The table below gives Debye temperature and elastic constant C12 for 20 crystals that contain silicon, all calculated with PBEsol using VASP.

<table>
<tr><th>crystal</th><th>elastic Debye temperature (K)</th><th>C12 (GPa)</th></tr>
<tr><td>Zr5SiN8 (F-43m)</td><td>567.9</td><td>159</td></tr>
<tr><td>Si2SnC (I-42d)</td><td>497.6</td><td>64</td></tr>
<tr><td>Si3Ge (P-4m2)</td><td>520.9</td><td>31</td></tr>
<tr><td>YFeNiSi2 (I-4m2)</td><td>545.8</td><td>101</td></tr>
<tr><td>SnSiO4 (I-4)</td><td>248.8</td><td>−6</td></tr>
<tr><td>CdSiP2 (I-42d)</td><td>382.4</td><td>61</td></tr>
<tr><td>NbSiBi (P4/nmm)</td><td>374.8</td><td>92</td></tr>
<tr><td>BaSi2 (P4_332)</td><td>323.2</td><td>42</td></tr>
<tr><td>MgAl3Si8 (R-3m)</td><td>541.1</td><td>48</td></tr>
<tr><td>Si11Sn (P3m1)</td><td>505.6</td><td>62</td></tr>
<tr><td>Si4SnC5 (R3m)</td><td>870.1</td><td>103</td></tr>
<tr><td>Ca3SiO (Pm-3m)</td><td>539.1</td><td>28</td></tr>
<tr><td>SiC (P-6m2)</td><td>1064.2</td><td>91</td></tr>
<tr><td>Si2GeC (I-42d)</td><td>662.7</td><td>80</td></tr>
<tr><td>WSi3C4 (P3m1)</td><td>735.7</td><td>132</td></tr>
<tr><td>Si3Sb4 (P-43m)</td><td>241.3</td><td>36</td></tr>
<tr><td>TiNbSi (P-62m)</td><td>525.6</td><td>117</td></tr>
<tr><td>Cs2SiF6 (Fm-3m)</td><td>167.8</td><td>15</td></tr>
<tr><td>WMoSi4 (P4/mmm)</td><td>673.5</td><td>128</td></tr>
<tr><td>BaSi2 (P4_132)</td><td>323.1</td><td>42</td></tr>
</table>

Debye temperature ranges from 167.8 K for Cs2SiF6 up to 1064.2 K for SiC. Where the elastic constant C12 is higher, the Debye temperature is usually higher too. NbSiBi does not fit the trend. Compared with MgAl3Si8, its elastic constant C12 is higher (92 GPa against 48 GPa), while its Debye temperature is lower (374.8 K against 541.1 K). I also found Zr5SiN8 and SiC going against it. With 159 GPa against 91 GPa, Zr5SiN8 has a higher elastic constant C12 than SiC, while its Debye temperature of 567.9 K is lower than that of SiC, which is 1064.2 K. Averaged over the 5 crystals that contain carbon, the Debye temperature is 766.1 K, against 432.1 K for the rest. The elastic constant C12 hardly separates NbSiBi (92 GPa) from SiC (91 GPa). The Debye temperature does: 374.8 K against 1064.2 K.